# A comparison of Poisson's ratio and effective hole mass for crystals of space group I4/m

Using PBEsol in VASP, the Poisson's ratio and effective hole mass were calculated for 8 crystals of space group I4/m, and these values make up the table below.

```
crystal  Poisson's ratio  hole mass (mₑ)
In2Te5            0.1956             0.3
B2Te5             0.1514             0.3
Ga2Te5            0.1603             0.3
Sc4GaN5           0.2266             0.4
Sc4InN5           0.2191             0.4
YAl4N5            0.2280             0.5
YIn4N5            0.2575             0.6
Tl2TeS4           0.2512             0.7
```

The Poisson's ratio and the effective hole mass appear to be linked, since a higher Poisson's ratio generally comes with a larger effective hole mass in this set. When YIn4N5 and Tl2TeS4 are compared, the tendency is reversed: YIn4N5 has the higher Poisson's ratio, 0.2575 against 0.2512, yet its effective hole mass is smaller, 0.6 mₑ against 0.7 mₑ. Of all the crystals in the table, YIn4N5 has the highest Poisson's ratio at 0.2575, while B2Te5 has the lowest Poisson's ratio at 0.1514.